**Mean nearest-neighbour distance, density and formation energy of crystals of three elements**

This file covers 15 crystals of three elements. Their mean nearest-neighbour distance, density and formation energy are results of calculations with SevenNet-0 in SevenNet, not measured values.

```
crystal                mean nearest-neighbour distance (Å)  density (g/cm³)  formation energy (eV/atom)
HfZnSb (half-Heusler)                                2.882             8.24                      0.1542
GaInAs2 (P4/mmm)                                     2.834             6.05                      0.0953
MnNi6Pt (Fm-3m)                                      2.544            10.73                     -0.0618
TaSbSe5 (Cmcm)                                       2.534             3.32                     -0.0926
In2SbAs (R3m)                                        2.730             5.36                     -0.1592
LiSc2Ir (Heusler)                                    2.836             6.84                     -0.6745
Be3HgS4 (Cm)                                         2.174             4.24                     -0.6904
Ta2NbP3 (Amm2)                                       2.543             9.46                     -0.9067
LiAlS2 (R3m)                                         2.247             2.02                     -1.1556
Zn3CdO4 (Imm2)                                       2.040             5.96                     -1.2572
Zn3CdO4 (P3m1)                                       2.020             5.74                     -1.3289
LiGaO2 (P3m1)                                        1.857             4.05                     -1.8764
Sr2SO (P4/mmm)                                       2.832             4.02                     -2.2395
ZrSiO4 (P4/nbm)                                      1.768             5.06                     -2.9868
BaCaF4 (R-3m)                                        2.457             4.03                     -3.8316
```

Of the crystals listed, HfZnSb has the highest formation energy (0.1542 eV/atom) and BaCaF4 the lowest (-3.8316 eV/atom). A higher formation energy goes, for most of the crystals, with a larger mean nearest-neighbour distance. Be3HgS4 and Sr2SO run against the tendency: with a formation energy of -0.6904 eV/atom against -2.2395 eV/atom, Be3HgS4 has the higher formation energy, whereas its mean nearest-neighbour distance, 2.174 Å against 2.832 Å, is smaller. Zn3CdO4 (P3m1) and BaCaF4 also do not follow the tendency. The formation energy of Zn3CdO4 (P3m1) is -1.3289 eV/atom and that of BaCaF4 is -3.8316 eV/atom, so Zn3CdO4 (P3m1) has the higher formation energy. Its mean nearest-neighbour distance, however, is 2.020 Å, which is smaller than the 2.457 Å of BaCaF4. Averaged over the 3 crystals that contain antimony, the formation energy is -0.0325 eV/atom, while the remaining crystals average -1.4095 eV/atom.